### Densities of states near the Fermi level of crystals of four elements: calculated values

Calculations with revTPSS in VASP were made for 19 crystals of four elements, and the densities of states near the Fermi level obtained from them are listed below. The crystal structures had been relaxed beforehand with PBE. The mean atomic mass listed in the table followed from the formula alone, not from the calculations.

```
crystal	DOS within 0.2 eV of the Fermi level (states/eV per atom)	mean atomic mass (u)
Na2Al2SiGe (P4mm)	0.16	33
CaLi4CdGe2 (R-3m)	0.23	41
Sr2TiNbO6 (P4/mmm)	0.20	41
CaRu2SnO6 (R32)	0.53	46
ZnAlNi6C2 (P4/mmm)	0.52	47
Li2IrOsO6 (R-3)	0.43	49
AlCdNi6C2 (P4/mmm)	0.54	52
BaSrCu2O4 (Amm2)	0.18	52
Sr2CoIrO6 (I4/m)	0.39	52
K2TaNbS6 (P4/mmm)	0.33	54
ZnCdSn2O4 (P4/mmm)	0.17	60
KAgMo2C2 (P-6m2)	0.59	60
CaCuTeO (Cmcm)	0.24	62
TaPb2BiO6 (P4/mmm)	0.16	90
BaHfSiCl (R3m)	0.52	95
BaHfInSi2 (Cmmm)	0.40	97
GaInBiP (Pmm2)	0.14	106
Mg4AuBi2Sb3 (Pm)	0.08	108
MnCoPd3Pt3 (P-4m2)	0.99	127
```

No clear relation between the density of states near the Fermi level and the mean atomic mass appeared in this table. The highest density of states near the Fermi level in the table was that of MnCoPd3Pt3, 0.99 states/eV per atom, and the lowest was that of Mg4AuBi2Sb3, 0.08 states/eV per atom.